Calculations with SOGGA in VASP 6.6.1 give the maximum zone-centre phonon frequency without LO shift, formation energy and Fermi velocity of the 8 crystals of two elements listed below.

| crystal | max. phonon at Γ, no LO shift (cm⁻¹) | formation energy (eV/atom) | mean Fermi velocity (×10⁵ m/s) |
|---|---|---|---|
| TaNb3 (Fm-3m) | 215.87 | 0.00 | 5.42 |
| Nb3W (Fm-3m) | 242.34 | -0.03 | 6.11 |
| CoSn (NiAs type) | 232.43 | -0.10 | 3.20 |
| Cd2Pt (antifluorite) | 146.13 | -0.11 | 10.35 |
| PtPb2 (fluorite) | 107.37 | -0.12 | 8.78 |
| In2Pt (antifluorite) | 143.43 | -0.46 | 11.55 |
| PdSn (NiAs type) | 229.05 | -0.57 | 8.84 |
| PtSn (NiAs type) | 195.50 | -0.61 | 10.49 |

In general, the formation energy is lower where the Fermi velocity is higher, though not in every case. Compare TaNb3 with CoSn: a higher Fermi velocity for TaNb3 (5.42 ×10⁵ m/s against 3.20 ×10⁵ m/s) comes with a higher formation energy (0.00 eV/atom against -0.10 eV/atom). Averaged over the 4 crystals that contain platinum, the Fermi velocity is 10.29 ×10⁵ m/s. For the remaining crystals it is 5.89 ×10⁵ m/s.